# Maximum atomic spin moment and gap between filled and empty levels across point defects in crystals that contain manganese

The table below lists maximum atomic spin moment and gap between filled and empty levels for 6 point defects in crystals that contain manganese. All values were calculated with TPSS in VASP. The structures were not relaxed with the method used here. That step was done with PBEsol.

```
crystal   crystal structure                                     defect  max. spin moment of an atom (μB)  gap between filled and empty levels (eV)
Sr2MnO4              I4/mmm           O interstitial, cell of 29 atoms                             2.519                                      0.63
MnS                    R-3m                S vacancy, cell of 27 atoms                             4.165                                      0.61
Li2MnF6            P4_2/mnm  F vacancy (site 1 of 2), cell of 35 atoms                             3.543                                      0.90
BaMn2Sb2             I4/mmm                 Sr-doped, cell of 25 atoms                             3.606                                      0.08
TiMnO3                  R3c                 Ag-doped, cell of 40 atoms                             4.206                                      0.00
Na6MnTe4             P6_3mc                                   12.5% Sb                             4.164                                      0.12
```

The largest gap between filled and empty levels belongs to the F vacancy in Li2MnF6, with 0.90 eV. The smallest belongs to Ag-doped TiMnO3, with 0.00 eV. Crystals with a larger maximum atomic spin moment mostly have a smaller gap between filled and empty levels. It is a tendency, not a strict rule. Against this, the S vacancy in MnS has a larger maximum atomic spin moment than Sr-doped BaMn2Sb2 (4.165 μB against 3.606 μB). Its gap between filled and empty levels, 0.61 eV, is larger than that of Sr-doped BaMn2Sb2, 0.08 eV.